Computed maximum atomic spin moments for crystals that contain chromium

Using SIESTA 5.4.2 at the vdW-DF2 level, I obtained the maximum atomic spin moments for 8 crystals that contain chromium, as tabulated below. The geometries come from an earlier relaxation with r2SCAN, not from the method used for the properties. Unlike the other columns, the mean atomic mass requires no calculation and is derived from the formula alone.

```
crystal,structure,max. spin moment of an atom (μB),mean atomic mass (u)
Ti3CrN4,P4/mmm,2.5,31.45
HfTi5Cr2N8,I4/mmm,2.4,39.62
Hf3Ti3Cr2N8,Immm,2.6,55.94
Hf5TiCr2N8,I4/mmm,2.8,72.27
Hf3CrN4,P4/mmm,2.8,80.44
CrPd4,I4/m,3.2,95.54
Cr2Pd3Pt5,Pm,2.9,139.87
CrPt4,I4/m,2.8,166.46
```

I find the largest maximum atomic spin moment for CrPd4 and the smallest for HfTi5Cr2N8, at 3.2 μB and 2.4 μB respectively. In general, the maximum atomic spin moment is larger where the mean atomic mass is higher, although the trend is not strict.

An exception is found for CrPt4 and CrPd4: the mean atomic mass of CrPt4 is higher (166.46 u against 95.54 u), yet its maximum atomic spin moment is smaller (2.8 μB against 3.2 μB). The mean maximum atomic spin moment is 2.6 μB for the 4 crystals that contain titanium and 2.9 μB for those that do not.